# Results for selenium vacancies: defect formation energy, maximum shift of a host atom and outward shift of the neighbours

For 16 selenium vacancies, the defect formation energy, maximum shift of a host atom and outward shift of the neighbours were calculated with PET-OMat-S in UPET. The results are given below.

| crystal | crystal structure | defect | defect formation energy (eV) | max. shift of a host atom (Å) | mean outward shift of neighbours (Å) |
|---|---|---|---|---|---|
| Zn2Cd2Se3S | Pm | Se vacancy (site 3 of 3), cell of 31 atoms | 3.020 | 1.068 | -0.053 |
| Pb2TeSe | R-3m | Se vacancy, cell of 31 atoms | 2.146 | 0.193 | -0.034 |
| Cd3HgSe4 | R3m | Se vacancy (site 1 of 4), cell of 31 atoms | 2.731 | 0.792 | -0.240 |
| Cs5AgSe3 | P-62m | Se vacancy, cell of 26 atoms | 2.629 | 2.390 | -2.374 |
| Nb2PdSe3S3 | – | Se vacancy (site 1 of 3), sheet, cell of 26 atoms | 1.731 | 0.239 | 0.115 |
| Zn2TeSe | P-4m2 | Se vacancy, cell of 31 atoms | 3.163 | 0.780 | 0.015 |
| TiSe2 | – | Se vacancy, sheet, cell of 35 atoms | -0.298 | 0.404 | 0.399 |
| LaSe | rock salt | Se vacancy, cell of 31 atoms | 4.519 | 0.041 | 0.041 |
| As2Se3 | – | Se vacancy (site 2 of 3), sheet, cell of 29 atoms | 1.236 | 0.118 | 0.020 |
| Pb7Se2S5 | C2/m | Se vacancy, cell of 27 atoms | 2.206 | 0.253 | -0.069 |
| LaCuSeO | P4/nmm | Se vacancy, cell of 31 atoms | 2.534 | 0.937 | -0.369 |
| NaPt2Se3 | P6_3mc | Se vacancy (site 1 of 2), cell of 23 atoms | 2.403 | 0.427 | -0.158 |
| NiTeSe | P3m1 | Se vacancy, cell of 26 atoms | 0.963 | 0.222 | 0.188 |
| ZnCd2SeS2 | P3m1 | Se vacancy (site 2 of 2), cell of 35 atoms | 2.097 | 0.575 | -0.341 |
| RuSe2 | Pa-3 | Se vacancy, cell of 23 atoms | 3.257 | 0.274 | 0.002 |
| TaNbWSe4S2 | – | Se vacancy (site 2 of 4), sheet, cell of 26 atoms | 2.560 | 0.146 | 0.072 |

- The largest and smallest values of maximum shift of a host atom are found for the Se vacancy in Cs5AgSe3 (2.390 Å) and the Se vacancy in LaSe (0.041 Å) respectively.
- In general, a larger outward shift of the neighbours goes with a smaller maximum shift of a host atom in this table.
- The tendency does not hold for the Se vacancy in TiSe2 and the Se vacancy in Pb2TeSe. Although the Se vacancy in TiSe2 has a larger outward shift of the neighbours (0.399 Å against -0.034 Å), its maximum shift of a host atom is larger (0.404 Å against 0.193 Å).